The table below lists the calculated lattice parameter a and density of 19 crystals with the diamond structure, obtained with r2SCAN in VASP.

| crystal | a (Å) | density (g/cm³) |
|---|---|---|
| B | 4.05 | 2.16 |
| Fe | 4.80 | 6.70 |
| Cr | 5.07 | 5.32 |
| Ru | 5.42 | 8.43 |
| Os | 5.51 | 15.12 |
| Pd | 5.74 | 7.48 |
| Ga | 5.77 | 4.83 |
| W | 5.80 | 12.49 |
| Au | 6.09 | 11.60 |
| Ag | 6.12 | 6.25 |
| Zr | 6.20 | 5.09 |
| Se | 6.29 | 4.22 |
| Sc | 6.38 | 2.31 |
| La | 6.66 | 6.23 |
| Hg | 6.78 | 8.54 |
| Mg | 6.87 | 1.00 |
| Sb | 6.93 | 4.86 |
| Te | 7.16 | 4.62 |
| Bi | 7.23 | 7.33 |

Among these crystals, Os has the highest density at 15.12 g/cm³, while Mg has the lowest at 1.00 g/cm³. The density does not follow the lattice parameter a in any clear way across this set.